# Effective electron mass, effective hole mass, density and minimum direct gap of crystals of space group Cmcm

The table lists the effective electron mass, effective hole mass, density and minimum direct gap of 10 crystals of space group Cmcm, calculated with PBEsol in VASP.

```
crystal    electron mass (mₑ)  hole mass (mₑ)  density (g/cm³)  minimum direct gap (eV)
AgAuS                   0.111             0.1              9.4                     0.39
CsLuCdSe3               0.213             0.4              6.1                     2.04
Li4PbO4                 0.466             1.7              5.1                     1.48
SrAgPO4                 0.416             1.5              5.0                     2.72
BaMgSO                  0.491             0.7              4.4                     2.51
CsSrCl3                 0.413             1.6              3.3                     5.29
Li4GeO4                 0.569             1.9              3.2                     4.22
Na2CuP                  0.244             0.6              3.0                     0.74
Li2SO4                  0.662             2.2              2.7                     6.47
NaPF4                   1.454             2.5              2.3                     3.75
```

Crystals with a higher density mostly have a smaller effective hole mass. Compare Li4PbO4 with Na2CuP: density 5.1 g/cm³ against 3.0 g/cm³, effective hole mass 1.7 mₑ against 0.6 mₑ. The density of Li4PbO4 is higher, and still its effective hole mass is larger. The density ranges from 2.3 g/cm³ for NaPF4 to 9.4 g/cm³ for AgAuS.